Listed here are 19 crystals that contain platinum, each with its volume per atom and shear modulus as calculated in SevenNet 0.13.0 at the SevenNet-l3i5 level.

```
crystal,structure,volume per atom (Å³),shear modulus (GPa)
MnNi6Pt,P4/mmm,11.478,73.44
FeCoNiPt,Pmmm,12.261,80.34
Al4CoNi2Pt,P4mm,12.618,42.80
CoNiPtRu,Pmmm,12.795,76.72
Al7Ni5Pt2,P2/m,12.859,30.12
CoNiPtRu3,P4mm,13.370,72.31
Ni2Pd3PtSi3,Amm2,13.416,42.85
Ni2PdPt,C2/m,13.518,63.33
CoNiPt4,P4/mmm,13.798,84.58
PtIr2RuSi4,Pm,14.359,57.67
Fe2Pd3Pt3,Fmm2,14.677,47.68
PdPtSi,P-62m,14.749,27.94
PdPt2Si3,P4mm,14.789,21.93
MnPtGe,P6_3/mmc,15.280,13.64
PtSi,Pnma,15.389,31.09
Au2PdPt12,C2/m,16.000,51.51
Ga2Cd3Pt3,Pmm2,18.855,15.34
Y2NiPtSb2,P-4m2,22.863,34.97
La9Pd5Pt,P1,28.334,4.34
```

The shear modulus ranges from 4.34 GPa for La9Pd5Pt up to 84.58 GPa for CoNiPt4. The shear modulus and the volume per atom broadly move in opposite directions here, with a higher shear modulus typically paired with a smaller volume per atom. CoNiPt4 and Al4CoNi2Pt break the pattern: CoNiPt4 has the higher shear modulus of the two (84.58 GPa versus 42.80 GPa), and still its volume per atom (13.798 Å³) is larger than that of Al4CoNi2Pt (12.618 Å³). The same happens with Au2PdPt12 and Al7Ni5Pt2: although the shear modulus of Au2PdPt12 is higher (51.51 GPa compared with 30.12 GPa), the volume per atom of Au2PdPt12 is larger, at 16.000 Å³ against 12.859 Å³ for Al7Ni5Pt2. If we separate out the 5 crystals that contain cobalt, their mean shear modulus is 71.35 GPa, against 36.85 GPa for the remainder of the table.

It should be kept in mind that some of these crystals exist only on paper, and calculations like these cannot show whether they can be made.